Values of distance to the site's neighbours and change in volume per atom for chlorine-doped crystals

This table lists the distance to the site's neighbours and change in volume per atom of 11 chlorine-doped crystals, calculated with MACE-MPA-0+D3(BJ) in MACE.

```json
[
  {"crystal": "Al2O3", "crystal structure": "R-3c", "defect": "Cl-doped, cell of 40 atoms", "mean distance to neighbours (Å)": 2.1982, "change in volume (%)": 3.76},
  {"crystal": "Zn3Cd2O5", "crystal structure": "Cm", "defect": "Cl-doped, cell of 30 atoms", "mean distance to neighbours (Å)": 2.5282, "change in volume (%)": 3.40},
  {"crystal": "SnO2", "crystal structure": "P4_2/mnm", "defect": "Cl-doped, cell of 48 atoms", "mean distance to neighbours (Å)": 2.4311, "change in volume (%)": 2.59},
  {"crystal": "Cu2ZnSnS4", "crystal structure": "Pmn2_1", "defect": "Cl-doped, cell of 32 atoms", "mean distance to neighbours (Å)": 2.6491, "change in volume (%)": 1.17},
  {"crystal": "ZrHf3Se3S5", "crystal structure": "Pm", "defect": "Cl-doped, cell of 24 atoms", "mean distance to neighbours (Å)": 2.6427, "change in volume (%)": 0.82},
  {"crystal": "MoSeS", "crystal structure": "P-6m2", "defect": "Cl-doped, cell of 36 atoms", "mean distance to neighbours (Å)": 2.5185, "change in volume (%)": 0.47},
  {"crystal": "HfSe2", "crystal structure": "CdI2 type", "defect": "Cl-doped, cell of 27 atoms", "mean distance to neighbours (Å)": 2.6830, "change in volume (%)": 0.14},
  {"crystal": "MgCdSe2", "crystal structure": "I-42d", "defect": "Cl-doped, cell of 32 atoms", "mean distance to neighbours (Å)": 2.7641, "change in volume (%)": -0.28},
  {"crystal": "Mo2SBr2", "crystal structure": "Cmcm", "defect": "Cl-doped, cell of 30 atoms", "mean distance to neighbours (Å)": 2.5176, "change in volume (%)": -0.83},
  {"crystal": "BiSI", "crystal structure": "Pnma", "defect": "Cl-doped, cell of 24 atoms", "mean distance to neighbours (Å)": 2.8992, "change in volume (%)": -1.11},
  {"crystal": "CdTe", "crystal structure": "zinc blende", "defect": "Cl-doped, cell of 32 atoms", "mean distance to neighbours (Å)": 2.8147, "change in volume (%)": -1.12}
]
```

On the whole, a larger change in volume per atom goes along with a smaller distance to the site's neighbours in this table. Cl-doped Cu2ZnSnS4 doesn't follow this tendency: its change in volume per atom is larger than that of Cl-doped Mo2SBr2 (1.17 % against -0.83 %), yet its distance to the site's neighbours is larger (2.6491 Å against 2.5176 Å). At 3.76 %, the change in volume per atom of Cl-doped Al2O3 is the largest change in volume per atom here. The smallest change in volume per atom is that of Cl-doped CdTe, at -1.12 %.